### Calculated mean nearest-neighbour distance and minimum direct gap of crystals of two elements

We calculated the mean nearest-neighbour distance and minimum direct gap of 10 crystals of two elements. The method was RPBE, and the runs were done in GPAW. The mean atomic mass needs no calculation of this kind. You can read it off the formula.

\begin{tabular}{lrrr}
\hline
crystal & mean nearest-neighbour distance (Å) & minimum direct gap (eV) & mean atomic mass (u) \\
\hline
AlAs (Pa-3) & 2.450 & 0.3 & 51.0 \\
TiC (zinc blende) & 2.062 & 0.5 & 29.9 \\
SnO2 (rutile) & 2.096 & 0.7 & 50.2 \\
AlAs (wurtzite) & 2.500 & 1.7 & 51.0 \\
SiC3 (P-4m2) & 1.707 & 1.8 & 16.0 \\
CeO2 (fluorite) & 2.387 & 1.9 & 57.4 \\
AlP (wurtzite) & 2.399 & 2.4 & 29.0 \\
BeTe (wurtzite) & 2.472 & 2.7 & 68.3 \\
RbF (zinc blende) & 2.779 & 4.8 & 52.2 \\
YF3 (ReO3 type) & 2.202 & 7.6 & 36.5 \\
\hline
\end{tabular}

In the table, RbF has the largest mean nearest-neighbour distance. That value is 2.779 Å. At the other end sits SiC3, with 1.707 Å. Now compare the mean nearest-neighbour distance with the mean atomic mass. Crystals whose mean nearest-neighbour distance is larger mostly have a higher mean atomic mass too. This is a tendency, not a strict rule. AlP and SnO2 break the pattern. The mean nearest-neighbour distance of AlP is larger: 2.399 Å against 2.096 Å. But its mean atomic mass is lower: 29.0 u against 50.2 u. CeO2 and AlP almost match in mean nearest-neighbour distance: 2.387 Å against 2.399 Å. In mean atomic mass they differ clearly: 57.4 u against 29.0 u.